# Calculated minimum optical phonon frequency, mean nearest-neighbour distance and Debye temperature of crystals that contain niobium

Each row of the table is one of 13 crystals that contain niobium. The columns give minimum optical phonon frequency, mean nearest-neighbour distance and Debye temperature, calculated with PET-MAD-S 1.6 and the program UPET.

```
crystal            min. optical phonon at Γ (cm⁻¹)  mean nearest-neighbour distance (Å)  elastic Debye temperature (K)
Hf2Ti3NbN6 (C2/m)                          -103.20                                2.168                         588.38
Ta3Nb2C5 (C2/m)                              16.15                                2.219                         485.75
HfNb2C (P6_3/mmc)                            36.50                                2.430                         299.59
NaNbSeS (P-6m2)                              47.48                                2.628                         375.79
Ti2TaNbSi4 (Pmm2)                            65.11                                2.587                         427.29
NbCu2Pt (P4/mmm)                             65.65                                2.689                         227.53
NbPtIrRu (P4mm)                              68.89                                2.695                         314.32
NbW3 (Ama2)                                 101.41                                2.624                         332.68
TiNbN2 (P4/nmm)                             104.15                                2.117                         649.94
TiNbCN (Cm)                                 133.41                                2.149                         730.53
TaNbP4 (Cm)                                 145.84                                2.454                         479.48
ZrHfNb2N4 (Pmm2)                            151.24                                2.229                         636.32
NbVCN (P3m1)                                198.68                                2.123                         754.46
```

Next we compare the mean nearest-neighbour distance with the Debye temperature. Crystals with a larger mean nearest-neighbour distance mostly have a lower Debye temperature. An example against the trend is NaNbSeS compared with HfNb2C. With 2.628 Å against 2.430 Å, NaNbSeS has the larger mean nearest-neighbour distance. Its Debye temperature, however, is higher: 375.79 K against 299.59 K.

Look at the signs of the phonon frequencies in the table. A negative value marks an imaginary frequency. Such a frequency tells us that this form of the structure is not stable.